**On the change in volume per atom, distance to the site's neighbours and substitution energy of yttrium-doped crystals**

We calculated the change in volume per atom, distance to the site's neighbours and substitution energy of 6 yttrium-doped crystals with r2SCAN+rVV10, using the unnamed plane-wave code, and the results are given below.

```
crystal,crystal structure,defect,change in volume (%),mean distance to neighbours (Å),substitution energy (eV)
Ta,bcc,"Y-doped, cell of 32 atoms",1.27,2.9493,2.0
BaTiO3,P4mm,"Y-doped, cell of 40 atoms",-2.00,2.7480,-0.3
CaSc2O4,Cmcm,"Y-doped, cell of 42 atoms",-0.30,2.3321,-0.4
InSe,P-6m2,"Y-doped, cell of 32 atoms",1.65,2.7893,-1.4
SnS2,P6_3mc,"Y-doped, cell of 24 atoms",-0.48,2.6912,-2.5
Zn3CdO4,Cm,"Y-doped, cell of 32 atoms",2.77,2.1598,-4.2
```

Crystals with a higher substitution energy mostly had a larger distance to the site's neighbours as well. Y-doped BaTiO3 and Y-doped InSe went against this. Y-doped BaTiO3 had the higher substitution energy, -0.3 eV against -1.4 eV, but its distance to the site's neighbours, 2.7480 Å, was smaller than the 2.7893 Å of Y-doped InSe. Of all entries, the substitution energy was highest for Y-doped Ta (2.0 eV) and lowest for Y-doped Zn3CdO4 (-4.2 eV).

All defects were treated as neutral, with energies referred to exchange of atoms with the pure elements.